Summary of band gap and electron affinity for films that contain arsenic

The table lists the band gap and electron affinity of 7 films that contain arsenic, calculated with revPBE in PySCF. The geometries used here came from an earlier relaxation with PBE.

| crystal | crystal structure | film | band gap (eV) | electron affinity (eV) |
|---|---|---|---|---|
| GaInAsN(11-20) | P3m1 | 3.8 Å | 1.8 | 3.50 |
| AlInAsP(11-20) | P3m1 | 10.3 Å | 1.3 | 3.81 |
| Al2GaSbAs2(010) | – | 12 Å, Sb at the surface | 0.7 | 3.82 |
| Al2GaAs3(010) | – | 12 Å, As at the surface | 1.2 | 3.82 |
| InAs(110) | zinc blende | 10.9 Å | 0.6 | 4.05 |
| Al2GaAs2P(010) | – | 12 Å, P at the surface | 1.1 | 4.08 |
| Al2GaSb2As(11-20) | P3m1 | 6.4 Å | 0.2 | 4.62 |

As a tendency, crystals with a larger band gap showed a smaller electron affinity. One exception was Al2GaAs2P(010): its band gap was larger than that of Al2GaSbAs2(010) (1.1 eV against 0.7 eV), yet its electron affinity was larger (4.08 eV against 3.82 eV). Al2GaSb2As(11-20) had the largest electron affinity, 4.62 eV, and GaInAsN(11-20) the smallest, 3.50 eV.